The table below holds the Drude plasma energy and density of states near the Fermi level of 16 crystals that contain cobalt, obtained from PBE calculations performed in VASP 6.6.1.

\begin{tabular}{lrrr}
\hline
crystal & structure & Drude plasma energy (eV) & DOS within 0.2 eV of the Fermi level (states/eV per atom) \\
\hline
CoPtO2 & R-3m & 4.29 & 0.2 \\
AlCo & CsCl type & 3.94 & 0.4 \\
ZrCo2Si2 & I4/mmm & 4.29 & 0.5 \\
GaCo & CsCl type & 4.09 & 0.6 \\
TiAlCoRh & P4mm & 3.23 & 0.7 \\
LaCo2P2 & I4/mmm & 3.90 & 0.7 \\
CoAg & P4/nmm & 6.15 & 0.8 \\
CoCu2Ag & Cmmm & 5.84 & 0.9 \\
CoCuPt2 & Pmmm & 6.13 & 0.9 \\
CoCu2Pt & P2/m & 5.53 & 1.0 \\
CoCu & WC type & 6.37 & 1.0 \\
Co2PdPt & I4/mmm & 6.18 & 1.2 \\
CoMo & R-3m & 7.32 & 1.2 \\
Fe2CoPd & P-6m2 & 5.44 & 1.3 \\
Co2NiIr & P3m1 & 5.48 & 1.3 \\
CoIr & NiAs type & 6.19 & 1.4 \\
\hline
\end{tabular}

At the extremes of density of states near the Fermi level lie CoIr, with 1.4 states/eV per atom, and CoPtO2, with 0.2 states/eV per atom. A higher density of states near the Fermi level mostly goes with a higher Drude plasma energy. Compared with CoAg, Fe2CoPd has a higher density of states near the Fermi level, 1.3 states/eV per atom against 0.8 states/eV per atom, and nevertheless a lower Drude plasma energy, 5.44 eV against 6.15 eV.